r2SCAN+D4 calculations in VASP give the band gaps shown below for 15 crystals that contain phosphorus. The geometries come from an earlier r2SCAN relaxation. The mean atomic mass is not a calculated result but follows from the formula. Some of these crystals exist only on paper, and calculations of this kind do not show which can be made.

```
crystal        structure  band gap (eV)  mean atomic mass (u)
AlGa2P3               C2          1.888                  43.2
Al3Ga2P5             R3m          1.871                  37.5
AlIn2SbP2           Imm2          0.689                  73.4
In3AsP2            I-4m2          0.682                  80.2
In3AsP2             Pmm2          0.664                  80.2
AlB2SbP2            P3m1          0.581                  38.7
GaIn4BAs3P3           Cm          0.560                  71.5
GaB2SbP2            P3m1          0.432                  45.8
In3SbP2            I-4m2          0.291                  88.0
Zn6AsP3             R-3m          0.000                  56.0
Mg3Cu2P2S         P4/mmm          0.000                  36.8
Al5GaP2N4           P3m1          0.000                  26.9
Ga2InBi2P          I-4m2          0.000                 117.2
AlGa2In5Sb5P3         Pm          0.000                  90.1
InB2SbP2            P3m1          0.000                  53.4
```

Across these crystals, the mean atomic mass says little about the band gap. Averaged over the 6 crystals that contain aluminium, the band gap is 0.838 eV. For the rest it is 0.292 eV.